The following table collects calculated values of the formation energy and Debye temperature for 8 crystals of three elements. Each value was obtained with HSE06, as implemented in the unnamed plane-wave code.

\begin{tabular}{lrrr}
\hline
crystal & structure & formation energy (eV/atom) & elastic Debye temperature (K) \\
\hline
InNiSn & half-Heusler & -0.2364 & 286.2 \\
Ta3NbB4 & Pm-3m & -0.7671 & 541.2 \\
Hf3TiO8 & Immm & -3.4797 & 533.5 \\
AgGaS2 & P3m1 & -0.4807 & 220.6 \\
Sc3CuO & Pm-3m & -1.3168 & 559.5 \\
HfTi2N & Cmmm & -1.0954 & 497.4 \\
Nb6CN2 & P-31m & -0.9333 & 564.6 \\
Al5InAs6 & C222 & -0.5778 & 367.2 \\
\hline
\end{tabular}

A higher Debye temperature usually goes together with a lower formation energy in this table. Nb6CN2 and Hf3TiO8 run against this tendency. Nb6CN2 has the higher Debye temperature (564.6 K against 533.5 K), yet its formation energy is higher (-0.9333 eV/atom against -3.4797 eV/atom).

The formation energy ranges from -3.4797 eV/atom for Hf3TiO8 to -0.2364 eV/atom for InNiSn. With Debye temperatures of 541.2 K and 533.5 K, Ta3NbB4 and Hf3TiO8 are close in Debye temperature. In formation energy they are far apart, at -0.7671 eV/atom and -3.4797 eV/atom.